Mean nearest-neighbour distance and density for a set of crystals that contain oxygen

I calculated mean nearest-neighbour distance and density for 14 crystals that contain oxygen with PET-OMAD-S, using UPET 0.3.1. The results are collected in the table below. I derived the mean atomic mass from each formula. It is not a calculated result.

```json
[
  {"crystal": "BiPO4 (Cmcm)", "mean nearest-neighbour distance (Å)": 1.69, "mean atomic mass (u)": 50.66, "density (g/cm³)": 6.3},
  {"crystal": "YAl3O6 (C2/m)", "mean nearest-neighbour distance (Å)": 1.84, "mean atomic mass (u)": 26.58, "density (g/cm³)": 3.9},
  {"crystal": "TaNbO5 (P2/m)", "mean nearest-neighbour distance (Å)": 1.85, "mean atomic mass (u)": 50.55, "density (g/cm³)": 4.8},
  {"crystal": "LaAgW2O8 (C2/m)", "mean nearest-neighbour distance (Å)": 1.92, "mean atomic mass (u)": 61.87, "density (g/cm³)": 7.3},
  {"crystal": "CuO (P4_2/mmc)", "mean nearest-neighbour distance (Å)": 1.93, "mean atomic mass (u)": 39.77, "density (g/cm³)": 6.2},
  {"crystal": "SrZrAl2O6 (R32)", "mean nearest-neighbour distance (Å)": 1.96, "mean atomic mass (u)": 32.88, "density (g/cm³)": 5.4},
  {"crystal": "TiNbO4 (Cmmm)", "mean nearest-neighbour distance (Å)": 1.98, "mean atomic mass (u)": 34.13, "density (g/cm³)": 5.2},
  {"crystal": "GaInO3 (R32)", "mean nearest-neighbour distance (Å)": 2.03, "mean atomic mass (u)": 46.51, "density (g/cm³)": 6.9},
  {"crystal": "Ti2SnPb3O9 (P4mm)", "mean nearest-neighbour distance (Å)": 2.04, "mean atomic mass (u)": 65.34, "density (g/cm³)": 8.4},
  {"crystal": "ZrSnPb2O6 (Amm2)", "mean nearest-neighbour distance (Å)": 2.14, "mean atomic mass (u)": 72.03, "density (g/cm³)": 8.5},
  {"crystal": "TaBiO4 (P-4m2)", "mean nearest-neighbour distance (Å)": 2.14, "mean atomic mass (u)": 75.65, "density (g/cm³)": 10.4},
  {"crystal": "HfNbPb2O6 (Fm-3m)", "mean nearest-neighbour distance (Å)": 2.19, "mean atomic mass (u)": 78.18, "density (g/cm³)": 9.6},
  {"crystal": "Pb3O4 (P4_2/mbc)", "mean nearest-neighbour distance (Å)": 2.20, "mean atomic mass (u)": 97.94, "density (g/cm³)": 8.7},
  {"crystal": "CdO (CsCl type)", "mean nearest-neighbour distance (Å)": 2.50, "mean atomic mass (u)": 64.20, "density (g/cm³)": 8.9}
]
```

The largest mean nearest-neighbour distance in the table belongs to CdO (2.50 Å), the smallest to BiPO4 (1.69 Å). The density and the mean nearest-neighbour distance tend to rise together: a higher density usually comes with a larger mean nearest-neighbour distance. BiPO4 and TiNbO4 are an exception. BiPO4 has the higher density (6.3 g/cm³ against 5.2 g/cm³). Yet its mean nearest-neighbour distance is smaller, at 1.69 Å against 1.98 Å.